**Comparing mean nearest-neighbour distance, formation energy and density across crystals that contain molybdenum**

Here we look at 11 crystals that contain molybdenum. Their mean nearest-neighbour distance, formation energy and density were calculated with PBE+D3(BJ), using VASP 6.6.1, and are given in the table. The mean atomic mass in the table is not a calculated result, since it follows directly from the formula.

| crystal | structure | mean atomic mass (u) | mean nearest-neighbour distance (Å) | formation energy (eV/atom) | density (g/cm³) |
|---|---|---|---|---|---|
| Mo2TeSe | P3m1 | 99.62 | 2.59 | 0.078 | 8.8 |
| Hf2Mo2Te3Se5 | P3m1 | 110.54 | 2.65 | -0.672 | 7.9 |
| Nb2WMoSe8 | Pmm2 | 91.45 | 2.55 | -0.726 | 7.5 |
| Mo4Te2Se5S | Pm | 88.83 | 2.53 | -0.595 | 7.2 |
| WMoS4 | Pmn2_1 | 68.01 | 2.41 | -0.794 | 6.4 |
| NbW2MoS8 | Imm2 | 67.75 | 2.41 | -1.011 | 6.4 |
| TaMoS4 | Pmmn | 67.52 | 2.42 | -1.078 | 6.2 |
| TiMo3Se4S4 | Pm | 64.99 | 2.44 | -0.887 | 5.8 |
| NbWMo2S8 | Imm2 | 60.43 | 2.41 | -1.027 | 5.7 |
| Mo2Sn2SeS7 | P3m1 | 61.06 | 2.51 | -0.477 | 5.1 |
| ZrMo2O8 | P-3m1 | 37.37 | 1.79 | -2.403 | 3.9 |

- Of all the crystals in the table, Mo2TeSe has the highest density (8.8 g/cm³) and ZrMo2O8 the lowest (3.9 g/cm³).
- Crystals with a higher density mostly also have a higher mean atomic mass.
- This does not hold for Mo2TeSe and Hf2Mo2Te3Se5, though: the density of Mo2TeSe is higher (8.8 g/cm³ compared with 7.9 g/cm³), yet its mean atomic mass is lower than that of Hf2Mo2Te3Se5 (99.62 u compared with 110.54 u).
- The lower density of Hf2Mo2Te3Se5 comes from the extra space its atoms need. Its volume per atom is 23.296 Å³, while that of Mo2TeSe is 18.774 Å³. This outweighs the heavier atoms of Hf2Mo2Te3Se5.